## Table of computed change in volume per atom and distance to the site's neighbours for point defects in crystals that contain indium

Calculations with MACE-MPA-0 in MACE provided the change in volume per atom and distance to the site's neighbours of the 15 point defects in crystals that contain indium collected in the following table.

| crystal | crystal structure | defect | change in volume (%) | mean distance to neighbours (Å) |
|---|---|---|---|---|
| In5Sb4As | R3m | 25% Te | 2.95 | 2.98 |
| AlGa3In2Sb6 | P3m1 | Cd-doped, cell of 36 atoms | −0.02 | 2.82 |
| Al2Ga2In3As7 | R3m | 4.76% Te | 1.02 | 2.79 |
| GaInSb2 | P3m1 | 12.5% Sn | 0.04 | 2.76 |
| In3SbAs2 | Cm | 16.7% Cd | −0.47 | 2.73 |
| GaInP2 | R3m | 25% Pb, +1.5% biaxial strain in the (0001) plane | 2.34 | 2.67 |
| Ga4InSb5 | Cm | 25% Zn | −0.52 | 2.67 |
| AlInAsP | Pmn2_1 | 25% Sn | −0.43 | 2.61 |
| InBP2 | R3m | S-doped, −1% biaxial strain in the (0001) plane, cell of 28 atoms | −0.32 | 2.48 |
| GaInCu2O4 | P-3m1 | Pb-doped, cell of 32 atoms | 1.77 | 2.30 |
| In2O3 | R-3c | Lu-doped, cell of 30 atoms | 0.23 | 2.23 |
| Al3InC3 | P-6m2 | 16.7% Sn | 4.09 | 2.18 |
| AlGa2In2N5 | Imm2 | 20% C | 1.83 | 2.07 |
| InN | zinc blende | Mn-doped, cell of 32 atoms | −1.50 | 2.07 |
| Al3InO6 | R3 | 4.17% N | 0.70 | 1.95 |

Within this table, the change in volume per atom and the distance to the site's neighbours show no clear relation to each other. The change in volume per atom ranges from −1.50 % for Mn-doped InN to 4.09 % for Al3InC3 with 16.7% Sn.